For 7 point defects in crystals that contain germanium, the table gives the change in volume per atom and distance to the site's neighbours, as calculated with PET-OMat-S in UPET 0.3.1.

| crystal | crystal structure | defect | change in volume (%) | mean distance to neighbours (Å) |
|---|---|---|---|---|
| Ge5Sn3 | Pm | 16.7% Sb | 1.2 | 2.7709 |
| Sc5Ge3 | P6_3/mcm | Al-doped, cell of 32 atoms | 0.7 | 3.0135 |
| SiGe2C | Pmm2 | 25% P | 6.9 | 2.4613 |
| Mo3Ge | Pm-3n | In-doped, cell of 32 atoms | 1.2 | 2.8306 |
| LaMn2Ge2 | I4/mmm | Al-doped, cell of 25 atoms | 0.5 | 2.4749 |
| SiGe5N8 | Pm | Sb-doped, cell of 28 atoms | 2.8 | 1.9889 |
| Si2GeSnO8 | Immm | Sb-doped, cell of 48 atoms | -0.4 | 1.9809 |

The distance to the site's neighbours is largest for Al-doped Sc5Ge3 (3.0135 Å) and smallest for Sb-doped Si2GeSnO8 (1.9809 Å). There is no clear relation between the change in volume per atom and the distance to the site's neighbours of these crystals. Of the crystals, 3 contain silicon. Their mean distance to the site's neighbours is 2.1437 Å, against 2.7725 Å for the others.